### A look at maximum shift of a host atom and outward shift of the neighbours in molybdenum vacancies

Each of the 14 molybdenum vacancies in this table comes with its maximum shift of a host atom and outward shift of the neighbours, as calculated with rVV10 in the unnamed code.

```
crystal    crystal structure                                                defect  max. shift of a host atom (Å)  mean outward shift of neighbours (Å)
Mo4Te5Se3                 Cm            Mo vacancy (site 4 of 4), cell of 23 atoms                          0.460                                   0.1
MoTe2                    R3m                          Mo vacancy, cell of 35 atoms                          0.301                                  −0.1
Mo2Te3Se                P3m1            Mo vacancy (site 1 of 4), cell of 35 atoms                          0.102                                  −0.1
WMo3Te8                 Pmm2            Mo vacancy (site 1 of 3), cell of 23 atoms                          0.077                                  −0.1
Mo4Te7Se                  Cm            Mo vacancy (site 4 of 4), cell of 23 atoms                          0.411                                   0.0
WMoTeSe3                  Cm  Mo vacancy (next to 4 Se and 2 Te), cell of 23 atoms                          0.182                                  −0.1
WMoSe2S2                  Pm            Mo vacancy (site 2 of 2), cell of 23 atoms                          0.461                                   0.0
TiWMo2Te8               Imm2                          Mo vacancy, cell of 23 atoms                          0.477                                   0.0
Mo2SeS3                   Pm   Mo vacancy (next to 4 S and 2 Se), cell of 35 atoms                          0.125                                   0.0
TaWMoS6                 P3m1                          Mo vacancy, cell of 35 atoms                          0.609                                   0.1
WMo3Te5S3                 Cm            Mo vacancy (site 1 of 3), cell of 23 atoms                          0.439                                   0.0
WMo3Te7Se               P3m1            Mo vacancy (site 1 of 3), cell of 35 atoms                          0.067                                  −0.1
WMoTe4                  C2/m                          Mo vacancy, cell of 23 atoms                          0.224                                  −0.1
MoSnSe2S2               P3m1            Mo vacancy (site 2 of 2), cell of 35 atoms                          0.402                                   0.2
```

Crystals with a larger maximum shift of a host atom tend to have a larger outward shift of the neighbours as well, though not in every case. Not every crystal fits. The Mo vacancy in TiWMo2Te8 has a maximum shift of a host atom of 0.477 Å and the Mo vacancy in MoSnSe2S2 one of 0.402 Å, so the maximum shift of a host atom of the Mo vacancy in TiWMo2Te8 is larger. Yet the outward shift of the neighbours of the Mo vacancy in TiWMo2Te8 is smaller: 0.0 Å against 0.2 Å.